**Table of ionisation energy and band gap for films with (110) faces**

The values in this table are calculated ionisation energy and band gap for 14 films with (110) faces, obtained with PW91 as implemented in VASP 6.6.1. Structures used here come from an earlier relaxation with PBEsol.

| crystal | crystal structure | film | ionisation energy (eV) | band gap (eV) |
|---|---|---|---|---|
| Ba2AgSb(110) | Heusler | 11.6 Å | 2.8 | 0.147 |
| SrTe(110) | rock salt | 11.7 Å | 4.1 | 1.392 |
| SiGe(110) | zinc blende | 9.8 Å, H-capped | 4.6 | 1.098 |
| Si3GeC2(110) | C222_1 | 9.1 Å | 4.7 | 0.441 |
| TiTaO4(110) | I4_1md | 9.5 Å | 4.7 | 0.169 |
| InAs(110) | zinc blende | 19.4 Å | 4.9 | 0.374 |
| MgS(110) | rock salt | 9.2 Å | 5.0 | 1.475 |
| ZnTe(110) | zinc blende | 19.3 Å | 5.1 | 1.593 |
| CuBr(110) | zinc blende | 15.8 Å | 5.1 | 0.942 |
| InAlN2(110) | I-42d | 6.6 Å | 5.3 | 1.011 |
| ZnCdTe2(110) | I-42d | 4.5 Å | 5.4 | 2.159 |
| AlN(110) | – | 11 Å, Al at the surface | 5.6 | 2.597 |
| Al5B2N7(110) | – | 11 Å, B at the surface | 6.5 | 1.301 |
| HfSiO4(110) | I4_1/amd | 4.6 Å | 7.9 | 4.055 |

Crystals with a higher ionisation energy mostly have a larger band gap as well. InAs(110) and SrTe(110) go against this tendency. The ionisation energy of InAs(110) is higher (4.9 eV against 4.1 eV), yet its band gap is smaller: 0.374 eV against 1.392 eV. InAlN2(110) and MgS(110) also break the tendency: InAlN2(110) has the higher ionisation energy (5.3 eV against 5.0 eV), yet its band gap is smaller (1.011 eV against 1.475 eV). The largest band gap in the table belongs to HfSiO4(110), at 4.055 eV, and the smallest to Ba2AgSb(110), at 0.147 eV.